Calculated values of Young's modulus and minimum direct gap are reported here for 8 crystals with the rock-salt structure. They were obtained with GPAW 26.7.0 at the r2SCAN level.

```
crystal,Young's modulus (GPa),minimum direct gap (eV)
CuBr,39.62,1.8
SrTe,55.33,2.9
SrSe,73.38,3.3
PbSe,74.84,0.6
SrS,86.12,3.4
CaSe,87.64,3.5
GeTe,107.86,0.2
ScN,402.04,1.3
```

No clear relation between the Young's modulus and the minimum direct gap is apparent in this table. Replacing one element by the one below it in the same group lowers the Young's modulus at every step: SrS 86.12 GPa, SrSe 73.38 GPa, SrTe 55.33 GPa.

Although the Young's modulus is nearly identical for SrSe (73.38 GPa) and PbSe (74.84 GPa), their minimum direct gaps differ markedly, at 3.3 eV and 0.6 eV. Across the table, the Young's modulus is highest for ScN (402.04 GPa) and lowest for CuBr (39.62 GPa).